# Data set on crystals of space group P3m1 that contain carbon: density, density of states near the Fermi level and lattice parameter a

In the table, 7 crystals of space group P3m1 that contain carbon are listed together with their density, density of states near the Fermi level and lattice parameter a, obtained from r2SCAN calculations performed in the unnamed code. The mean atomic mass listed for each crystal is fixed by its formula rather than computed.

| crystal | mean atomic mass (u) | density (g/cm³) | DOS within 0.2 eV of the Fermi level (states/eV per atom) | a (Å) |
|---|---|---|---|---|
| TaRuCN | 77.0 | 11.804 | 0.599 | 2.99 |
| TiTa2VC2 | 80.8 | 10.416 | 0.570 | 3.04 |
| HfVWC3 | 74.9 | 11.789 | 0.396 | 3.12 |
| TiMoSiC3 | 34.7 | 4.762 | 0.396 | 3.18 |
| Hf2TiCN2 | 74.1 | 10.956 | 0.290 | 3.18 |
| Hf2NbCN2 | 81.7 | 11.700 | 0.281 | 3.21 |
| In2CO | 64.4 | 6.492 | 0.175 | 3.68 |

The smallest lattice parameter a was calculated for TaRuCN, 2.99 Å, whereas In2CO reaches the largest lattice parameter a in the set, 3.68 Å. An inverse relation between density of states near the Fermi level and lattice parameter a is observed: a higher density of states near the Fermi level mostly goes with a smaller lattice parameter a.